We report the surface energy and mean nearest-neighbour distance of 12 films that contain manganese, calculated at the PET-OMat-S level with UPET 0.3.1.

| crystal | crystal structure | film | surface energy (J/m²) | mean nearest-neighbour distance (Å) |
|---|---|---|---|---|
| TiVMnCo(110) | P4mm | 4.1 Å | 2.267 | 2.30 |
| MnFe2Co2(001) | C2/m | 4.4 Å | 2.753 | 2.38 |
| Mn2Fe2Co(110) | C2/m | 11.1 Å | 2.611 | 2.39 |
| MnWSi2(010) | Amm2 | 7.5 Å | 2.214 | 2.40 |
| MnFe2Co(110) | P4mm | 7.9 Å | 2.428 | 2.41 |
| TaMn2(10-10) | P6_3/mmc | 4.1 Å | 3.077 | 2.43 |
| Mn3Ir(0001) | P6_3/mmc | 8.1 Å | 2.449 | 2.46 |
| MnRh(110) | CsCl type | 4.2 Å | 1.936 | 2.59 |
| MnZn(110) | CsCl type | 17.0 Å | 1.398 | 2.61 |
| MnZnPd2(110) | Pmmm | 4.5 Å | 1.157 | 2.64 |
| MnZn3(0001) | P6_3/mmc | 8.7 Å | 0.939 | 2.67 |
| Mn2Au5(100) | C2/m | 9.0 Å | 1.122 | 2.76 |

Across the set, surface energy spans 0.939 J/m² (MnZn3(0001)) to 3.077 J/m² (TaMn2(10-10)). Where the mean nearest-neighbour distance is larger, the surface energy is usually lower. An exception is TaMn2(10-10), whose mean nearest-neighbour distance of 2.43 Å exceeds that of TiVMnCo(110) (2.30 Å), yet whose surface energy (3.077 J/m²) is higher than that of TiVMnCo(110) (2.267 J/m²). An additional deviation involves Mn3Ir(0001) and MnWSi2(010). Despite a larger mean nearest-neighbour distance of 2.46 Å against 2.40 Å for MnWSi2(010), Mn3Ir(0001) has a surface energy of 2.449 J/m², which is higher than the value of 2.214 J/m² for MnWSi2(010). On average, surface energy is 1.165 J/m² for the 3 crystals that contain zinc and 2.317 J/m² for the rest.